Each row of the table is one of 9 crystals of space group R-3m. The columns hold maximum zone-centre phonon frequency without LO shift, Young's modulus and elastic constant C44, and these were computed in UPET 0.3.1 with PET-OMat-S.

```
crystal	max. phonon at Γ, no LO shift (cm⁻¹)	Young's modulus (GPa)	C44 (GPa)
ZrSn3S8	311	56.9	18.9
TiW4	277	236.8	92.8
HfNb4C5	636	405.2	188.0
Sc2TeSe	238	85.7	50.4
Hf7CN6	606	362.7	167.8
YSc2Ga2N5	639	178.9	63.2
Hf3Si3N8	836	337.4	122.7
In2Ni3	246	124.0	37.0
Rb4CrPtF12	618	16.8	6.0
```

The elastic constant C44 is highest for HfNb4C5 (188.0 GPa) and lowest for Rb4CrPtF12 (6.0 GPa). On the whole, a higher Young's modulus goes with a higher elastic constant C44 in this table. A few crystals may not follow this.

The tendency does not hold everywhere. Take In2Ni3 and Sc2TeSe. The Young's modulus of In2Ni3 is 124.0 GPa and that of Sc2TeSe is 85.7 GPa, so In2Ni3 has the higher Young's modulus. Even so, the elastic constant C44 of In2Ni3 is lower than that of Sc2TeSe, 37.0 GPa compared with 50.4 GPa. Averaged over the 3 crystals that contain hafnium, the elastic constant C44 is 159.5 GPa. Averaged over all other crystals, it is 44.7 GPa.